**Work function and surface energy for a set of films that contain nickel**

The values of work function and surface energy below were calculated, not measured. They cover 10 films that contain nickel and were obtained with PW91 in SIESTA.

| crystal | crystal structure | film | work function (eV) | surface energy (J/m²) |
|---|---|---|---|---|
| NiW(101) | P4/mmm | 10.8 Å | 4.7 | 2.556 |
| Ni3Mo(100) | Pmmn | 6.4 Å | 4.8 | 2.441 |
| Co2NiIr(110) | Pmmm | 6.3 Å | 4.9 | 2.342 |
| Ni2CuIr(110) | Pmmm | 6.3 Å | 5.0 | 2.243 |
| ZrNi(110) | Cmcm | 9.4 Å | 2.3 | 2.147 |
| NiCu2(001) | I4/mmm | 10.6 Å | 4.5 | 1.846 |
| Al3Ni2(0001) | P-3m1 | 19.6 Å | 4.1 | 1.748 |
| NiIrGe2(010) | P2_1/m | 7.2 Å | 4.5 | 1.639 |
| NiSi(001) | P2_13 | 6.7 Å | 4.5 | 0.989 |
| Li2NiAuO4(100) | I-4m2 | 4.3 Å | 5.3 | 0.535 |

The highest surface energy belongs to NiW(101). The lowest belongs to Li2NiAuO4(100). In these data, the work function does not follow the surface energy in any clear way.